Computed band gap and formation energy across crystals of space group R3m that contain oxygen

Using PBE in GPAW, the band gap and formation energy were calculated for 12 crystals of space group R3m that contain oxygen, and the results are tabulated below. Unlike the other columns, the mean atomic mass comes from the formula alone.

\begin{tabular}{lrrr}
\hline
crystal & band gap (eV) & formation energy (eV/atom) & mean atomic mass (u) \\
\hline
AgRuSO & 0.000 & -0.18 & 64.25 \\
CoPdSeO & 0.000 & -0.31 & 65.08 \\
CoAgSO & 0.215 & -0.33 & 53.72 \\
FeRuO3 & 0.000 & -0.51 & 40.98 \\
CaPt3PbO8 & 0.389 & -1.03 & 73.89 \\
MnBiO3 & 0.000 & -1.36 & 62.38 \\
BaSnO2 & 1.793 & -1.79 & 72.01 \\
SrSnO2 & 1.917 & -1.87 & 59.58 \\
CaSnO2 & 1.829 & -1.89 & 47.70 \\
BaTiO2 & 0.000 & -2.08 & 54.30 \\
ScAlO3 & 2.788 & -2.93 & 23.99 \\
BaZrO2F2 & 4.152 & -3.38 & 49.76 \\
\hline
\end{tabular}

On the whole, the formation energy falls as the band gap rises. CaPt3PbO8 and BaTiO2 run against this: CaPt3PbO8 has the larger band gap (0.389 eV against 0.000 eV), yet its formation energy is higher, -1.03 eV/atom against -2.08 eV/atom. Moving one element down its group gives CaSnO2 1.829 eV, SrSnO2 1.917 eV, BaSnO2 1.793 eV, and the band gap does not change in one direction.

PBE tends to give band gaps below the measured values.